The table lists the mean nearest-neighbour distance, refractive index and static permittivity of 13 crystals that contain fluorine, calculated with PBEsol in VASP.

```
crystal     structure  mean nearest-neighbour distance (Å)  long-wavelength refractive index  static relative permittivity
SrIF           P4/nmm                                2.790                             1.916                             8
CsGeF3            R3c                                2.115                             1.613                             7
Na2CaOF2       P4/mmm                                2.277                             1.519                             6
K2SnF6          P-3m1                                2.160                             1.463                             9
AlGaF6            R-3                                1.823                             1.465                             6
Ba2CdSe2F2      P-4m2                                2.639                             2.251                            12
Cs2PtF6         P-3m1                                2.214                             1.609                             6
Zn3CdF8          C2/m                                2.042                             1.613                             8
CaHgF4         P4/mmm                                2.364                             1.710                             9
LiLuF4         I4_1/a                                1.941                             1.548                             8
SrPb3F8         Pm-3m                                2.519                             1.765                            22
CsAlF4         P4/mmm                                2.006                             1.509                             7
PbF2         P4_12_12                                2.334                             1.855                            19
```

At the extremes of mean nearest-neighbour distance stand SrIF with 2.790 Å and AlGaF6 with 1.823 Å. On the whole, the mean nearest-neighbour distance rises with the refractive index, though not in every case. A counterexample is LiLuF4, whose refractive index of 1.548 is higher than the 1.463 of K2SnF6, while its mean nearest-neighbour distance, 1.941 Å, is smaller than the 2.160 Å found for K2SnF6.